## Surface energy and mean nearest-neighbour distance of films with (010) faces

The table below lists the surface energy and mean nearest-neighbour distance of 7 films with (010) faces, all calculated with MACE-MPA-0 in MACE.

<table>
<tr><th>crystal</th><th>crystal structure</th><th>film</th><th>surface energy (J/m²)</th><th>mean nearest-neighbour distance (Å)</th></tr>
<tr><td>Ta2O5(010)</td><td>Cmmm</td><td>13.0 Å</td><td>0.693</td><td>1.9435</td></tr>
<tr><td>TiNbO4(010)</td><td>Pnc2</td><td>7.0 Å</td><td>0.956</td><td>1.8987</td></tr>
<tr><td>HfTiO4(010)</td><td>Pc</td><td>9.9 Å</td><td>1.238</td><td>1.8990</td></tr>
<tr><td>LaNiC2(010)</td><td>Amm2</td><td>6.9 Å</td><td>1.486</td><td>1.8342</td></tr>
<tr><td>Ti5C2N3(010)</td><td>Immm</td><td>8.5 Å</td><td>1.728</td><td>2.0728</td></tr>
<tr><td>HfTa2C3(010)</td><td>Immm</td><td>4.5 Å</td><td>2.027</td><td>2.1543</td></tr>
<tr><td>TiNbMo2(010)</td><td>Imm2</td><td>4.5 Å</td><td>2.182</td><td>2.6231</td></tr>
</table>

The mean nearest-neighbour distance spans a range from 1.8342 Å for LaNiC2(010) up to 2.6231 Å for TiNbMo2(010). On the whole, the surface energy is higher where the mean nearest-neighbour distance is larger. This is a tendency, not a strict law. Exceptions exist, and Ta2O5(010) and LaNiC2(010) provide one. Although Ta2O5(010) has the larger mean nearest-neighbour distance of the two, 1.9435 Å against 1.8342 Å, its surface energy of 0.693 J/m² is lower than that of LaNiC2(010), 1.486 J/m².